For 10 point defects in crystals that contain tellurium, the change in volume per atom and distance to the site's neighbours were calculated with PBE+D3(BJ) using VASP, and the results are collected in the table.

| crystal | crystal structure | defect | change in volume (%) | mean distance to neighbours (Å) |
|---|---|---|---|---|
| BiTeI | P6_3mc | S-doped, cell of 24 atoms | -2.357 | 2.80 |
| WTe2 | Pmn2_1 | 12.5% Sb | -1.749 | 2.83 |
| NbWTe2S2 | P3m1 | As-doped, cell of 24 atoms | -1.513 | 2.59 |
| BiSbTe2Se | R3m | 14.3% As | -0.844 | 2.96 |
| NbW3Te4Se2S2 | Pm | 12.5% I | -0.679 | 2.74 |
| PtSnTe4 | P2/m | In-doped, cell of 24 atoms | -0.299 | 2.97 |
| Sb2Te3 | R-3m | 4.76% Bi, +3% biaxial strain in the (0001) plane | 0.736 | 3.08 |
| Ga2In2TeSe3 | P3m1 | 12.5% Ge | 0.801 | 2.63 |
| Sb4Te3Se3 | C2/m | 16.7% Cl | 1.724 | 2.92 |
| WMoTe2S2 | P3m1 | 25% Br | 2.803 | 2.70 |

Within this set, knowing the change in volume per atom of a crystal said little about its distance to the site's neighbours. Splitting the table gave a mean distance to the site's neighbours of 2.99 Å for the 3 crystals that contain antimony and of 2.75 Å for the rest.